The table lists the volume per atom and density of 9 crystals of space group Imm2 that contain phosphorus, calculated with PBEsol in GPAW. Mean atomic mass is taken from the formula, not from the calculations.

| crystal | volume per atom (Å³) | density (g/cm³) | mean atomic mass (u) |
|---|---|---|---|
| AlIn2Sb2P | 29.134 | 5.05 | 88.5 |
| In5As3P2 | 26.910 | 5.31 | 86.1 |
| CsTlP2S6 | 26.762 | 3.67 | 59.2 |
| Al2InAsP2 | 22.788 | 3.71 | 50.9 |
| NiSi2P3 | 17.068 | 3.37 | 34.6 |
| NaPO2 | 15.461 | 2.31 | 21.5 |
| Na3P2NO6 | 14.823 | 2.25 | 20.1 |
| Na3PN2O6 | 14.200 | 2.18 | 18.7 |
| B3SbAsP | 14.161 | 5.08 | 43.3 |

A higher mean atomic mass mostly goes with a larger volume per atom in this table. B3SbAsP has a higher mean atomic mass than NaPO2 (43.3 u against 21.5 u). Its volume per atom is nevertheless smaller: 14.161 Å³ against 15.461 Å³. AlIn2Sb2P has the largest volume per atom in the table (29.134 Å³), and B3SbAsP has the smallest volume per atom (14.161 Å³). Of the listed crystals, 3 contain indium. Their mean volume per atom is 26.277 Å³, against 17.079 Å³ for the remainder.